Mean nearest-neighbour distance and band gap of crystals of space group C2

Calculated data: mean nearest-neighbour distance and band gap of 16 crystals of space group C2. Method: PBE. Program: CP2K. The mean atomic mass is not a calculated result. It follows from the formula.

```
crystal	mean nearest-neighbour distance (Å)	band gap (eV)	mean atomic mass (u)
Ti2GeO6	1.789	3.641	29
HfV2O6	1.801	0.000	42
NaLiTa2Ge2O10	1.868	3.329	44
Li2Nb2N3F3	1.900	1.394	30
Cu6HS2Cl	1.972	0.296	48
Ge2SnS6	2.280	1.279	51
Si6GeSn4C	2.355	0.000	61
Al8Cu3Ru	2.515	0.000	42
TiVSi3Ge	2.533	0.000	43
Al3In4As7	2.551	0.319	76
TiTaSi3Ge	2.578	0.000	64
TiNbSi3Ge	2.582	0.000	50
Ti2AlSi2Ge	2.593	0.000	42
Al3Mo3SiGe2	2.607	0.000	60
ZrHfTi2Si4Ge4	2.653	0.000	64
CdHg2Te3	2.776	0.595	149
```

- For mean nearest-neighbour distance, the top value is 2.776 Å, for CdHg2Te3. The bottom value is 1.789 Å, for Ti2GeO6.
- Mean atomic mass and mean nearest-neighbour distance tend to rise together. Where the mean atomic mass is higher, the mean nearest-neighbour distance is mostly larger.
- Ge2SnS6 goes against this: its mean atomic mass is higher than that of Ti2AlSi2Ge (51 u against 42 u), yet its mean nearest-neighbour distance is smaller (2.280 Å against 2.593 Å).
- The series TiVSi3Ge 2.533 Å, TiNbSi3Ge 2.582 Å, TiTaSi3Ge 2.578 Å replaces one element by the next one down its group. The mean nearest-neighbour distance goes up at some steps and down at others.

PBE usually gives band gaps below the measured values.